### Table of ionisation energy, band gap and electron affinity for films with (001) faces

For 15 films with (001) faces, the table reports the ionisation energy, band gap and electron affinity as calculated with HSE06@PBE in GPAW. The calculations use crystal structures relaxed beforehand with another method, PBEsol.

| crystal | crystal structure | film | ionisation energy (eV) | band gap (eV) | electron affinity (eV) |
|---|---|---|---|---|---|
| CaO(001) | rock salt | 9.6 Å | 5.30 | 4.29 | 1.011 |
| LiI(001) | rock salt | 14.8 Å | 6.56 | 5.20 | 1.364 |
| HfO2(001) | rutile | 9.6 Å | 7.27 | 5.57 | 1.703 |
| BaSe(001) | rock salt | 6.6 Å | 4.78 | 2.97 | 1.807 |
| NaBr(001) | rock salt | 14.8 Å | 7.19 | 5.37 | 1.824 |
| CaSe(001) | rock salt | 14.7 Å | 5.34 | 3.20 | 2.132 |
| YN(001) | rock salt | 9.7 Å | 3.89 | 1.36 | 2.536 |
| YNbO4(001) | P2/c | 7.9 Å | 8.39 | 5.60 | 2.792 |
| Si(001) | C2/m | 4.7 Å, H-capped | 5.69 | 2.61 | 3.083 |
| PbS(001) | rock salt | 17.7 Å | 4.58 | 1.32 | 3.258 |
| Zn3Cd2F10(001) | – | 8 Å, Cd at the surface | 8.56 | 5.28 | 3.278 |
| SiO2(001) | P4_12_12 | 8.8 Å | 9.48 | 5.56 | 3.916 |
| AlGaInN3(001) | P2_1 | 14.7 Å | 6.98 | 2.82 | 4.157 |
| GeO2(001) | Pbcn | 4.8 Å | 9.62 | 5.30 | 4.327 |
| MgZn2O3(001) | Immm | 18.0 Å | 7.13 | 2.63 | 4.499 |

The ionisation energy and the band gap mostly rise together: a higher ionisation energy usually comes with a larger band gap. Against the trend, the band gap of MgZn2O3(001) is smaller than that of CaO(001), 2.63 eV against 4.29 eV, although its ionisation energy is higher, 7.13 eV against 5.30 eV. The table places YNbO4(001) at the top in band gap with 5.60 eV and PbS(001) at the bottom with 1.32 eV. With ionisation energies of 7.19 eV and 7.13 eV, NaBr(001) and MgZn2O3(001) are close in ionisation energy. Their band gaps, 5.37 eV and 2.63 eV, are not. The 6 crystals that contain oxygen have a mean band gap of 4.83 eV, the others a mean of 3.35 eV.